## Density of states near the Fermi level, formation energy and density of crystals that contain niobium

We run r2SCAN calculations in VASP 6.6.1 on 10 crystals that contain niobium and collect their density of states near the Fermi level, formation energy and density in the table below. The mean atomic mass in the table doesn't come from the calculations. We get it straight from the formula.

| crystal | structure | mean atomic mass (u) | DOS within 0.2 eV of the Fermi level (states/eV per atom) | formation energy (eV/atom) | density (g/cm³) |
|---|---|---|---|---|---|
| TiNbPb2O6 | Pmm2 | 65.12 | 0.25 | -2.42 | 8.39 |
| NaNb2BiO6 | Fm-3m | 51.38 | 0.34 | -2.30 | 6.63 |
| TaNb3VN5 | Cm | 58.06 | 0.09 | -1.35 | 9.24 |
| Nb2CN | C2/m | 52.96 | 0.33 | -0.97 | 7.95 |
| HfNbC2 | P-6m2 | 73.85 | 0.50 | -0.78 | 10.42 |
| Ta2Nb2VC5 | R3m | 65.87 | 0.38 | -0.67 | 10.15 |
| TaNb4As5 | C2/m | 92.72 | 0.55 | -0.38 | 8.38 |
| NbVW2Si5 | Cm | 72.44 | 0.27 | -0.24 | 8.61 |
| NbWSi4 | Amm2 | 64.85 | 0.52 | -0.11 | 7.56 |
| TiNbMo4 | P2/m | 87.43 | 0.75 | -0.10 | 9.06 |

The table shows a clear tendency. Crystals whose density of states near the Fermi level is higher mostly have a formation energy that is higher too. Compare HfNbC2 with NbVW2Si5. With 0.50 states/eV per atom against 0.27 states/eV per atom, HfNbC2 has the higher density of states near the Fermi level, yet its formation energy of -0.78 eV/atom comes out lower than the -0.24 eV/atom we find for NbVW2Si5. The density of states near the Fermi level runs from 0.09 states/eV per atom for TaNb3VN5 up to 0.75 states/eV per atom for TiNbMo4. Group the 3 crystals that contain vanadium together, and their mean density of states near the Fermi level comes to 0.25 states/eV per atom. The rest come to 0.46 states/eV per atom.